Using tblite 0.8.0 with GFN1-xTB, the distance to the site's neighbours, change in volume per atom and density of states near the Fermi level were computed for 11 point defects in crystals that contain germanium. The table below summarises the results.

```
crystal    crystal structure                                            defect  mean distance to neighbours (Å)  change in volume (%)  DOS within 0.4 eV of the Fermi level (states/eV per atom)
Si4Ge3C                P-43m                                          12.5% Al                            2.192                   1.3                                                       0.30
Ge                       R-3                        Si-doped, cell of 32 atoms                            2.512                  -0.4                                                       0.15
SiGe5C2                P-42m                         P-doped, cell of 32 atoms                            2.402                  -0.8                                                       0.10
Si2Ge7Sn                 R3m                                            25% Ga                            2.539                   1.3                                                       0.16
SiGe6C                  P3m1                         P-doped, cell of 32 atoms                            2.402                  -1.0                                                       0.16
Si3GeC6                   Cm                                          8.33% Ga                            2.306                   1.6                                                       0.19
Si2Ge5Sn                P3m1                        Tl-doped, cell of 32 atoms                            2.729                   0.6                                                       0.14
Si7Ge                   R-3m  25% As, +0.8% biaxial strain in the (0001) plane                            2.650                   0.1                                                       0.70
Si5GeSnC5               P3m1                        In-doped, cell of 36 atoms                            2.292                   1.1                                                       0.04
Ge9Sn                    R3m                         P-doped, cell of 30 atoms                            2.534                  -0.5                                                       0.15
Si4Ge3Sn                P3m1                         P-doped, cell of 32 atoms                            2.472                  -1.3                                                       0.18
```

No crystal in the table exceeded Si7Ge with 25% As in density of states near the Fermi level (0.70 states/eV per atom), and none fell below In-doped Si5GeSnC5 (0.04 states/eV per atom). The change in volume per atom and the density of states near the Fermi level did not appear to be related in any clear way for these crystals.